# Computed electron affinity and ionisation energy for films with (110) faces

The table below gives the electron affinity and ionisation energy of 13 films with (110) faces. All values were obtained from PW91 calculations carried out in SIESTA 5.4.2. The crystal structures used in these calculations had previously been relaxed with PBEsol.

\begin{tabular}{lrrrr}
\hline
crystal & crystal structure & film & electron affinity (eV) & ionisation energy (eV) \\
\hline
YSc4N5(110) & I4/mmm & 6.9 Å & 3.0 & 3.011 \\
CdGeAs2(110) & I-42d & 4.2 Å & 4.2 & 5.251 \\
Sn2SeS3(110) & Imm2 & 5.2 Å & 4.5 & 5.503 \\
In2Si2O7(110) & C2/m & 15.6 Å & 4.9 & 7.243 \\
GaCuSe2(110) & I-42d & 4.0 Å & 3.5 & 5.516 \\
GaAs(110) & zinc blende & 6.0 Å & 4.7 & 4.939 \\
V2Zn2O7(110) & C2/m & 5.0 Å & 4.9 & 7.353 \\
InAs(110) & zinc blende & 8.6 Å & 3.9 & 4.896 \\
SnSiO4(110) & C222\_1 & 5.1 Å & 5.6 & 8.274 \\
Ba2YNbO6(110) & Fm-3m & 6.0 Å & 2.0 & 4.712 \\
HfNiSi(110) & half-Heusler & 8.1 Å & 3.5 & 3.619 \\
Y2Sc3N5(110) & I4/mmm & 9.3 Å & 2.9 & 2.928 \\
Pb5Se4S(110) & I4/mmm & 6.1 Å & 3.1 & 4.399 \\
\hline
\end{tabular}

SnSiO4(110) shows the highest ionisation energy (8.274 eV) and Y2Sc3N5(110) the lowest (2.928 eV). In general, the ionisation energy tends to be higher where the electron affinity is larger. GaAs(110) and GaCuSe2(110) depart from this pattern: with 4.7 eV against 3.5 eV, GaAs(110) has the larger electron affinity, yet its ionisation energy of 4.939 eV is lower than the 5.516 eV found for GaCuSe2(110). YSc4N5(110) also departs from the trend when compared with Ba2YNbO6(110), as it combines a larger electron affinity (3.0 eV versus 2.0 eV) with a lower ionisation energy (3.011 eV versus 4.712 eV). Separating the table into the 4 crystals that contain oxygen and the others gives mean ionisation energies of 6.896 eV and 4.451 eV respectively.